For 10 crystals of three elements, the following table gives the Fermi velocity, formation energy and mean nearest-neighbour distance. All values were calculated with LDA, using ABINIT.

```
crystal                mean Fermi velocity (×10⁵ m/s)  formation energy (eV/atom)  mean nearest-neighbour distance (Å)
TaNbMo2 (Heusler)                                8.31                       -0.17                                 2.75
HfInAu2 (Heusler)                                8.04                       -0.47                                 2.87
CuPdSb2 (P-3m1)                                  7.76                       -0.24                                 2.65
InNiSb (half-Heusler)                            7.69                       -0.19                                 2.65
LiMgBi (half-Heusler)                            6.68                       -0.33                                 2.77
Al2NiRh (Heusler)                                5.14                       -0.86                                 2.51
TaNbRu2 (P4/mmm)                                 4.24                       -0.26                                 2.68
TiAlPd2 (Heusler)                                3.00                       -0.79                                 2.65
TiNbN2 (P-6m2)                                   2.49                       -1.73                                 2.15
VCdFe2 (Heusler)                                 1.82                        0.23                                 2.52
```

As a rule, though not always, the crystals whose Fermi velocity is higher are also those whose mean nearest-neighbour distance is larger. Not every pair fits, however. For CuPdSb2 and LiMgBi the Fermi velocity is 7.76 ×10⁵ m/s and 6.68 ×10⁵ m/s, and the mean nearest-neighbour distance is 2.65 Å and 2.77 Å, so the higher Fermi velocity here goes with the smaller mean nearest-neighbour distance.